### Films with (100) faces: mean nearest-neighbour distance, surface energy and work function

The table lists the mean nearest-neighbour distance, surface energy and work function of 8 films with (100) faces, calculated with PBE in Quantum ESPRESSO 7.5.

| crystal | crystal structure | film | mean nearest-neighbour distance (Å) | surface energy (J/m²) | work function (eV) |
|---|---|---|---|---|---|
| Ti3Nb(100) | I4/mmm | 8.0 Å | 2.7295 | 1.711 | 4.045 |
| Zr2Si3Ge(100) | C2 | 6.7 Å | 2.6340 | 1.595 | 3.966 |
| NiMo(100) | P4/nmm | 11.0 Å | 2.4939 | 2.371 | 4.087 |
| Pd2SiGe(100) | Pmn2_1 | 8.7 Å | 2.4503 | 1.181 | 4.570 |
| Ga3In2As3N2(100) | Imm2 | 3.9 Å | 2.2298 | 0.380 | 4.492 |
| Ti4O5(100) | I4/m | 10.0 Å | 2.0002 | 1.202 | 2.514 |
| VO2(100) | P4_2/mnm | 9.2 Å | 1.8400 | 0.451 | 5.752 |
| B3AsN2(100) | C2/m | 16.2 Å | 1.5878 | 0.180 | 4.761 |

Where the mean nearest-neighbour distance is larger, the surface energy is mostly higher too. Ti3Nb(100) and NiMo(100) go against this tendency. The mean nearest-neighbour distance of Ti3Nb(100) is larger (2.7295 Å against 2.4939 Å), yet its surface energy is lower: 1.711 J/m² against 2.371 J/m².